The band gap and mean nearest-neighbour distance of 15 crystals of space group Pmn2_1 follow. They were calculated with CP2K, using PBE+D3(BJ). The mean atomic mass is taken directly from the formula.

| crystal | band gap (eV) | mean nearest-neighbour distance (Å) | mean atomic mass (u) |
|---|---|---|---|
| Sb2TeSI2 | 0.9 | 2.84 | 109.5 |
| Bi2S2ICl | 1.6 | 2.79 | 107.4 |
| In2AsP | 0.0 | 2.58 | 83.9 |
| CuAgAs2Te2 | 0.0 | 2.51 | 96.1 |
| Zn2TeSe | 0.8 | 2.50 | 84.3 |
| CuAgAs2Se2 | 0.0 | 2.43 | 79.9 |
| BaCaH4 | 2.4 | 2.39 | 30.2 |
| Zn2SeS | 1.5 | 2.36 | 60.4 |
| SrCaH4 | 3.0 | 2.34 | 22.0 |
| CuAgAs2S2 | 0.0 | 2.31 | 64.2 |
| In2PN | 0.0 | 2.28 | 68.7 |
| Cu3AsS4 | 0.0 | 2.26 | 49.2 |
| MgZnO2 | 1.7 | 1.99 | 30.4 |
| LiAgF2 | 1.1 | 1.97 | 38.2 |
| AlHO2 | 6.0 | 1.36 | 15.0 |

The mean nearest-neighbour distance ranges from 1.36 Å for AlHO2 to 2.84 Å for Sb2TeSI2. There is a positive tendency. Where the mean atomic mass is higher, the mean nearest-neighbour distance is mostly larger too. An exception: In2PN has a higher mean atomic mass than BaCaH4 (68.7 u against 30.2 u). Its mean nearest-neighbour distance is smaller all the same (2.28 Å against 2.39 Å). Likewise, the mean atomic mass of Cu3AsS4, 49.2 u, is higher than that of SrCaH4, 22.0 u. The mean nearest-neighbour distance of Cu3AsS4 is smaller, however: 2.26 Å compared with 2.34 Å. Series: CuAgAs2S2 2.31 Å, CuAgAs2Se2 2.43 Å, CuAgAs2Te2 2.51 Å. One element is replaced by the next one down its group. Each time the mean nearest-neighbour distance grows.